**Calculated maximum atomic orbital moment and maximum atomic spin moment for iron-doped crystals**

Below are 6 iron-doped crystals with their maximum atomic orbital moment and maximum atomic spin moment. All values were calculated in VASP at the PBEsol+SOC level. Before these runs the structures were relaxed with a different method, HSE06.

| crystal | crystal structure | defect | max. orbital moment of an atom (μB) | max. spin moment of an atom (μB) |
|---|---|---|---|---|
| B | R-3m | Fe-doped, cell of 48 atoms | 0.007 | 0.64 |
| Al2O3 | R-3c | Fe-doped, cell of 40 atoms | 0.018 | 3.99 |
| SiO2 | I-42d | Fe-doped, cell of 24 atoms | 0.024 | 3.05 |
| BN | wurtzite | Fe-doped, cell of 72 atoms | 0.026 | 3.62 |
| Al4C3 | R-3m | Fe-doped, cell of 49 atoms | 0.039 | 3.29 |
| BaLa2PdO5 | P4/mbm | Fe-doped, cell of 36 atoms | 0.219 | 1.92 |

Plotted against the maximum atomic orbital moment, the maximum atomic spin moment would show no clear pattern for these entries.